**Crystals of space group Cmmm: bulk modulus, shear modulus and mean nearest-neighbour distance**

The data cover 11 crystals of space group Cmmm. Their bulk modulus, shear modulus and mean nearest-neighbour distance were computed in MACE 0.3.16 at the MACE-MPA-0 level.

| crystal | bulk modulus (GPa) | shear modulus (GPa) | mean nearest-neighbour distance (Å) |
|---|---|---|---|
| SnPb3Te4 | 38.1 | 20 | 3.247 |
| BaCaGa8 | 41.7 | 21 | 2.774 |
| TiNbPd14 | 172.7 | 68 | 2.758 |
| YCo3Ni2 | 142.0 | 60 | 2.464 |
| HfTiS2O2 | 107.4 | 50 | 2.189 |
| ScTi3O4 | 214.4 | 66 | 2.167 |
| TaSbO4 | 151.2 | 52 | 2.053 |
| TaRuO4 | 199.6 | 62 | 2.014 |
| NbIr2RuO8 | 237.6 | 64 | 1.998 |
| NbGeO4 | 189.8 | 93 | 1.959 |
| NbAlO4 | 197.8 | 99 | 1.958 |

The highest shear modulus in the table belongs to NbAlO4, at 99 GPa. The lowest belongs to SnPb3Te4, at 20 GPa. A higher shear modulus tends to go with a higher bulk modulus. The rule does not hold for every pair. TiNbPd14 and TaRuO4 form an exception. The shear modulus of TiNbPd14 is 68 GPa, against 62 GPa for TaRuO4. The bulk modulus of TiNbPd14 is 172.7 GPa, which is lower than the 199.6 GPa of TaRuO4. NbGeO4 and NbIr2RuO8 form one more exception. With 93 GPa, NbGeO4 has a higher shear modulus than NbIr2RuO8 with 64 GPa. Even so, NbGeO4 has a lower bulk modulus, at 189.8 GPa against 237.6 GPa. Among the crystals, 4 contain niobium. Their mean shear modulus is 81 GPa, against 47 GPa for the rest.